For 13 crystals that contain sodium, the minimum direct gaps were calculated with HSE06@PBE using GPAW, and the results are given in the table. The geometries used here had been obtained beforehand by relaxation with PBE. Unlike the other quantities, the mean atomic mass was not calculated but derived from the formula.

| crystal | structure | minimum direct gap (eV) | mean atomic mass (u) |
|---|---|---|---|
| KNaPt4Se3S3 | Cm | 1.75 | 98 |
| Na3BiSe3 | P2_13 | 2.65 | 74 |
| NaBiO2 | P6_3/mmc | 2.77 | 66 |
| Na3BiSbCl9 | P3m1 | 3.53 | 51 |
| Na2SbH2I | Pm | 1.54 | 49 |
| NaLiI6O16 | P-4 | 4.35 | 44 |
| KNaTaNbO6 | Pmmm | 3.69 | 43 |
| Na2TaNbO6 | C2/c | 5.96 | 42 |
| NaYO2 | I4_1/amd | 5.80 | 36 |
| KNaCl2 | R-3m | 6.24 | 33 |
| Na2LiS3 | Amm2 | 2.72 | 25 |
| Na2MgSi2O6 | R-3 | 5.40 | 20 |
| Na5LiF6 | P-3m1 | 8.36 | 20 |

In most cases, the mean atomic mass is lower where the minimum direct gap is larger. The tendency does not hold for NaLiI6O16 and Na2LiS3. With a minimum direct gap of 4.35 eV, NaLiI6O16 exceeds Na2LiS3 (2.72 eV), but its mean atomic mass, 44 u, is higher than that of Na2LiS3, 25 u. The largest minimum direct gap in the table is found for Na5LiF6 (8.36 eV), and the smallest minimum direct gap for Na2SbH2I (1.54 eV). The mean atomic mass of NaBiO2 is 66 u, that of Na2LiS3 is 25 u, although their minimum direct gaps are close, at 2.77 eV and 2.72 eV.